# Computed lattice parameter c, lattice parameter b, density of states near the Fermi level and mean nearest-neighbour distance of crystals of space group Imma that contain manganese

For 6 crystals of space group Imma that contain manganese, the following table gives the lattice parameter c, lattice parameter b, density of states near the Fermi level and mean nearest-neighbour distance. These values come from calculations with PBE, carried out in GPAW.

| crystal | c (Å) | b (Å) | DOS within 0.2 eV of the Fermi level (states/eV per atom) | mean nearest-neighbour distance (Å) |
|---|---|---|---|---|
| TiVMn | 6.82 | 5.002 | 0.6 | 2.56 |
| HfVMn | 7.06 | 5.135 | 0.7 | 2.65 |
| ZrVMn | 7.07 | 5.176 | 0.8 | 2.66 |
| LaMnCo | 7.14 | 5.428 | 0.9 | 2.73 |
| LaMnFe | 7.50 | 5.415 | 1.1 | 2.78 |
| LaMnCu | 7.72 | 5.480 | 1.3 | 2.88 |

A general trend links the two properties, in that a larger lattice parameter b usually comes with a larger mean nearest-neighbour distance. LaMnCo and LaMnFe run against this tendency. LaMnCo has the larger lattice parameter b (5.428 Å against 5.415 Å), while its mean nearest-neighbour distance of 2.73 Å is smaller than the 2.78 Å of LaMnFe. No simple group trend appears in TiVMn 5.002 Å, ZrVMn 5.176 Å, HfVMn 5.135 Å: as one element moves down its group, the lattice parameter b goes up at some steps and down at others.